## Table of formation energy and volume per atom for crystals that contain vanadium

17 crystals that contain vanadium listed. Their formation energy and volume per atom were calculated with PBE, run in VASP 6.6.1.

\begin{tabular}{lrrr}
\hline
crystal & structure & formation energy (eV/atom) & volume per atom (Å³) \\
\hline
TaVS5 & C2/m & -0.56 & 28.2 \\
NbV2MoSe8 & Pmmm & -0.48 & 21.9 \\
ZrVZn & Imma & -0.10 & 16.9 \\
HoV9Ge4 & I4/mcm & -0.19 & 15.7 \\
V9Al4Ga8 & C2/m & -0.17 & 15.5 \\
Ti2V2Si3Sn & Pm & -0.35 & 15.5 \\
V9Tc4P & P6\_3/mmc & -0.09 & 14.3 \\
V2Pd3Rh3 & P6\_3/mmc & -0.26 & 14.2 \\
Nb5V2Ni6 & R-3m & -0.18 & 14.0 \\
Ti2V2PdSi3 & Pmmm & -0.47 & 13.9 \\
YV8Fe4 & Fmmm & -0.06 & 13.8 \\
HfVMoC2 & R3m & -0.49 & 12.2 \\
V2Fe3Co6W & R3m & -0.09 & 11.4 \\
VMn12Fe10B6 & F-43m & -0.21 & 9.9 \\
TaNbV2N4 & Pm & -1.13 & 9.9 \\
HfV2H4 & I4\_1/a & -0.31 & 8.2 \\
VMnB8 & P2/m & -0.32 & 7.5 \\
\hline
\end{tabular}

For volume per atom, TaVS5 is at the top with 28.2 Å³ and VMnB8 at the bottom with 7.5 Å³. Checked volume per atom against formation energy. No clear relation in this set.